Computed data for indium vacancies: maximum gap near the Fermi level and maximum atomic spin moment

All values in the table were calculated with HSE06 in VASP and give the maximum gap near the Fermi level and maximum atomic spin moment of 13 indium vacancies. The structures had been relaxed with PBEsol before these calculations.

| crystal | crystal structure | defect | max. gap near the Fermi level (eV) | max. spin moment of an atom (μB) |
|---|---|---|---|---|
| ScInN2 | P2/m | In vacancy (site 1 of 2), cell of 23 atoms | 1.65 | 0.39 |
| Ga2In3N5 | R3m | In vacancy (site 1 of 3), cell of 29 atoms | 0.37 | 0.57 |
| In5As2P3 | R3m | In vacancy (site 3 of 5), cell of 29 atoms | 0.41 | 0.14 |
| AlGaIn2O6 | P-6m2 | In vacancy, cell of 29 atoms | 2.52 | 0.35 |
| Mg2AlIn3O8 | R-3m | In vacancy, cell of 27 atoms | 2.29 | 0.48 |
| InS | – | In vacancy, sheet, cell of 35 atoms | 2.05 | 0.05 |
| GaIn2N3 | P3m1 | In vacancy (site 1 of 4), cell of 35 atoms | 0.76 | 0.53 |
| AlGaIn4N6 | P3m1 | In vacancy (site 3 of 4), cell of 35 atoms | 1.01 | 0.53 |
| Al3In5N8 | Cm | In vacancy (site 3 of 5), cell of 31 atoms | 0.36 | 0.58 |
| Ga2InN3 | P6_3mc | In vacancy, cell of 35 atoms | 0.61 | 0.53 |
| AlIn5N6 | R3 | In vacancy (site 1 of 3), cell of 23 atoms | 0.52 | 0.54 |
| CsInO2 | P6_3/mmc | In vacancy, cell of 31 atoms | 2.13 | 0.45 |
| AlInCdO4 | Cm | In vacancy, −1.6% biaxial strain in the (11-20) plane, cell of 27 atoms | 1.56 | 0.49 |

In the table, the largest maximum gap near the Fermi level belongs to the In vacancy in AlGaIn2O6 (2.52 eV) and the smallest maximum gap near the Fermi level to the In vacancy in Al3In5N8 (0.36 eV). Crystals with a larger maximum gap near the Fermi level tend to have a smaller maximum atomic spin moment. The In vacancy in AlInCdO4 runs against this tendency: its maximum gap near the Fermi level is larger than that of the In vacancy in In5As2P3 (1.56 eV vs. 0.41 eV), but its maximum atomic spin moment is larger (0.49 μB vs. 0.14 μB).